# Calculated distance to the site's neighbours and change in volume per atom for point defects in crystals that contain germanium

The table below gives the distance to the site's neighbours and change in volume per atom for 11 point defects in crystals that contain germanium. All numbers come from PET-OMAD-S calculations run in UPET.

| crystal | crystal structure | defect | mean distance to neighbours (Å) | change in volume (%) |
|---|---|---|---|---|
| Si4GeC3 | P-43m | N-doped, cell of 32 atoms | 1.91 | -5.72 |
| Ge6SnC | P3m1 | Sb-doped, cell of 32 atoms | 2.34 | 0.55 |
| Si7Ge | Pm | As-doped, cell of 32 atoms | 2.42 | -0.06 |
| GeTe | R3m | Br-doped, cell of 32 atoms | 3.05 | -0.13 |
| TiWGe2 | Pmm2 | 12.5% Ga | 2.80 | -0.13 |
| Si3Ge | P-4m2 | As-doped, cell of 32 atoms | 2.46 | 0.52 |
| Si2GeSnC2 | P3m1 | B-doped, cell of 36 atoms | 2.08 | 0.86 |
| Si5Ge5SnC | Pm | In-doped, cell of 24 atoms | 2.52 | 2.71 |
| GeSn | Fmmm | 6.25% Zn, +3% biaxial strain in the (001) plane | 2.83 | -0.43 |
| SiGe4Sn3 | P-43m | Ga-doped, cell of 32 atoms | 2.45 | -1.56 |
| Si7Ge3Sn2 | P3m1 | Sb-doped, cell of 36 atoms | 2.57 | 0.03 |

There is no obvious pattern linking the change in volume per atom to the distance to the site's neighbours in these data. The distance to the site's neighbours ranges from 1.91 Å for N-doped Si4GeC3 to 3.05 Å for Br-doped GeTe.